For 13 crystals that contain scandium I have computed the volume per atom and band gap with RPBE, using SIESTA. The results are collected in the table below. I have included the mean atomic mass for reference. It is taken from the formula, not computed.

```
crystal,mean atomic mass (u),volume per atom (Å³),band gap (eV)
LaSc2AlO6 (R3),35.2,12.6,4.164
CsScMo2O8 (P-3m1),41.5,22.2,3.429
Sc2AlInO6 (R3),32.8,11.7,3.378
ScAlN2 (P3m1),25.0,12.8,3.138
ScAl2InO6 (R3),31.0,10.5,3.136
ScInO3 (R32),41.6,13.0,2.598
ScAlCu2O4 (P-3m1),32.9,12.0,1.669
Sc2InN3 (Immm),41.1,12.3,1.171
Sc3Al2N5 (C2/m),25.9,10.6,0.719
Lu2ScTl9 (P-3m1),186.2,28.1,0.000
ScCu (CsCl type),54.3,17.6,0.000
ScCd (CsCl type),78.7,22.8,0.000
Lu2ScGa9 (P-3m1),85.2,19.3,0.000
```

There is a tendency, though not a strict one, for the mean atomic mass to increase with the volume per atom. A counterexample: ScAlN2 (volume per atom 12.8 Å³, mean atomic mass 25.0 u) and Sc2AlInO6 (volume per atom 11.7 Å³, mean atomic mass 32.8 u). The volume per atom of ScAlN2 is larger, yet its mean atomic mass is lower.